**Crystals that contain gold: volume per atom and effective electron mass**

Here we compare volume per atom and effective electron mass for 7 crystals that contain gold. The values come from calculations with LAK, run in VASP. The calculations do not give the mean atomic mass. It follows directly from the formula.

```json
[
  {"crystal": "AlAuS2", "structure": "P-3m1", "volume per atom (Å³)": 18.509, "electron mass (mₑ)": 0.16, "mean atomic mass (u)": 72.02},
  {"crystal": "Ca2AuN", "structure": "Heusler", "volume per atom (Å³)": 19.499, "electron mass (mₑ)": 0.19, "mean atomic mass (u)": 72.78},
  {"crystal": "RbK2AuO", "structure": "P4/mmm", "volume per atom (Å³)": 30.673, "electron mass (mₑ)": 0.38, "mean atomic mass (u)": 75.33},
  {"crystal": "TiAlAu", "structure": "half-Heusler", "volume per atom (Å³)": 19.094, "electron mass (mₑ)": 0.86, "mean atomic mass (u)": 90.61},
  {"crystal": "ZrAlAu", "structure": "half-Heusler", "volume per atom (Å³)": 21.317, "electron mass (mₑ)": 0.48, "mean atomic mass (u)": 105.06},
  {"crystal": "Cs3AuGe4", "structure": "Pmmn", "volume per atom (Å³)": 38.302, "electron mass (mₑ)": 0.75, "mean atomic mass (u)": 110.78},
  {"crystal": "HfAlAu", "structure": "half-Heusler", "volume per atom (Å³)": 20.727, "electron mass (mₑ)": 0.44, "mean atomic mass (u)": 134.15}
]
```

Compare the two ends. TiAlAu shows the largest effective electron mass, 0.86 mₑ. AlAuS2 shows the smallest effective electron mass, 0.16 mₑ. There is a tendency here. Crystals with a larger effective electron mass mostly show a higher mean atomic mass too. Not every crystal fits. TiAlAu has a larger effective electron mass than HfAlAu (0.86 mₑ against 0.44 mₑ), but a lower mean atomic mass (90.61 u against 134.15 u). Replace one element by the next one down its group: TiAlAu 0.86 mₑ, ZrAlAu 0.48 mₑ, HfAlAu 0.44 mₑ. Each step lowers the effective electron mass.